Calculations with r2SCAN in the unnamed code gave the distance to the site's neighbours and gap between filled and empty levels shown here. The set covers 11 titanium-doped crystals.

| crystal | crystal structure | defect | mean distance to neighbours (Å) | gap between filled and empty levels (eV) |
|---|---|---|---|---|
| LuVO4 | I4_1/a | Ti-doped, cell of 24 atoms | 1.833 | 0.000 |
| Nb2Cu3O8 | P-1 | Ti-doped, cell of 26 atoms | 2.006 | 0.249 |
| SiN2 | Pa-3 | Ti-doped, cell of 48 atoms | 2.009 | 2.190 |
| AlGaBi2O6 | R3 | Ti-doped, cell of 40 atoms | 2.163 | 0.949 |
| ScAlInN3 | P-3m1 | Ti-doped, cell of 48 atoms | 2.175 | 0.000 |
| Ca2VO3 | C2/m | Ti-doped, cell of 48 atoms | 2.216 | 0.641 |
| Y2ScInN4 | I-4m2 | Ti-doped, cell of 32 atoms | 2.220 | 0.000 |
| InCd2AgS4 | I-42m | Ti-doped, cell of 40 atoms | 2.364 | 0.056 |
| ZnSnP2 | I-42d | Ti-doped, cell of 40 atoms | 2.403 | 1.042 |
| BaSi2 | Pnma | Ti-doped, cell of 24 atoms | 2.648 | 0.000 |
| ScPdSb | half-Heusler | Ti-doped, cell of 24 atoms | 2.685 | 0.000 |

The 3 crystals that contain scandium have a mean gap between filled and empty levels of 0.000 eV. The rest average 0.641 eV. Plotted against the gap between filled and empty levels, the distance to the site's neighbours shows no clear pattern.